Calculated maximum shift of a host atom, defect formation energy and outward shift of the neighbours of oxygen vacancies

Table contents: maximum shift of a host atom, defect formation energy and outward shift of the neighbours of 16 oxygen vacancies, from r2SCAN calculations performed with VASP 6.6.1.

| crystal | crystal structure | defect | max. shift of a host atom (Å) | defect formation energy (eV) | mean outward shift of neighbours (Å) |
|---|---|---|---|---|---|
| CsO2 | I4/mmm | O vacancy, cell of 23 atoms | 0.64 | 0.5 | −0.635 |
| B2O3 | P3_121 | O vacancy (site 2 of 2), cell of 44 atoms | 0.35 | 1.8 | −0.291 |
| Ag5Pb2O6 | P-31m | O vacancy, cell of 25 atoms | 0.52 | 2.2 | −0.227 |
| Li3BiO4 | P2/c | O vacancy (5-fold site), cell of 31 atoms | 0.33 | 2.4 | 0.106 |
| InAuO2 | R-3m | O vacancy, cell of 27 atoms | 0.91 | 2.8 | −0.267 |
| SiGeSn2O8 | C2 | O vacancy (site 1 of 4), cell of 23 atoms | 0.44 | 3.7 | −0.059 |
| ZrHfSn2O8 | Pm | O vacancy (next to 2 Sn and 1 Zr), cell of 23 atoms | 0.28 | 4.2 | −0.047 |
| SiGe2SnO8 | Cmmm | O vacancy (next to 2 Ge and 1 Sn), cell of 23 atoms | 0.68 | 4.4 | −0.174 |
| SiCO4 | P2_1 | O vacancy (site 3 of 4), cell of 23 atoms | 0.34 | 5.2 | −0.221 |
| BaCaTi2O6 | Amm2 | O vacancy (3-fold site), cell of 29 atoms | 0.26 | 5.4 | −0.004 |
| Mg2ZnO3 | P-3m1 | O vacancy (next to 3 Mg and 3 Zn), cell of 23 atoms | 0.14 | 5.8 | −0.040 |
| Ti3NbO8 | Cmmm | O vacancy (site 3 of 3), cell of 23 atoms | 0.41 | 6.0 | 0.327 |
| HfTiO4 | P2_1/m | O vacancy (next to 2 Hf and 1 Ti), cell of 23 atoms | 0.11 | 6.1 | −0.045 |
| Ba3MgNb2O9 | P-3m1 | O vacancy (next to 1 Mg and 1 Nb), cell of 29 atoms | 0.16 | 6.7 | 0.153 |
| Zr3TiO8 | Immm | O vacancy (site 2 of 3), cell of 35 atoms | 0.09 | 7.0 | 0.091 |
| Mg4ZnO5 | R-3m | O vacancy (site 3 of 3), cell of 39 atoms | 0.01 | 7.5 | 0.012 |

In most cases the defect formation energy is lower where the maximum shift of a host atom is larger. Compared with the O vacancy in B2O3, the O vacancy in SiGe2SnO8 has a larger maximum shift of a host atom (0.68 Å against 0.35 Å), while its defect formation energy is higher (4.4 eV against 1.8 eV). The defects considered carry no charge, and the elemental phases serve as the source and sink of exchanged atoms.